### Calculated minimum direct gap and effective electron mass for crystals of four elements

Listed here are 6 crystals of four elements with their minimum direct gap and effective electron mass, as calculated with PBEsol+D3 in GPAW. The structures used here had been relaxed beforehand with PBE+D3(BJ), not with the method of the calculations themselves. Not all of these crystals need be possible to make, and calculations of this kind cannot settle the question. Some exist only on paper.

| crystal | minimum direct gap (eV) | electron mass (mₑ) |
|---|---|---|
| Al4Te2SeS (P3m1) | 1.2 | 0.43 |
| Sb2SeSI2 (Pmn2_1) | 1.4 | 0.31 |
| LiAuICl (Pmm2) | 1.2 | 0.25 |
| NaAuICl (Pmm2) | 1.1 | 0.21 |
| Ga4Te2SeS (P3m1) | 0.5 | 0.14 |
| BiSbTeSe2 (R3m) | 0.3 | 0.12 |

No crystal here exceeds the minimum direct gap of Sb2SeSI2, which is 1.4 eV, and none falls below that of BiSbTeSe2, which is 0.3 eV. Where one crystal has a larger minimum direct gap than another, its effective electron mass is usually larger too. Compare Sb2SeSI2 and Al4Te2SeS. Although the minimum direct gap of Sb2SeSI2 (1.4 eV) is larger than that of Al4Te2SeS (1.2 eV), the effective electron mass of Sb2SeSI2 (0.31 mₑ) is smaller than that of Al4Te2SeS (0.43 mₑ).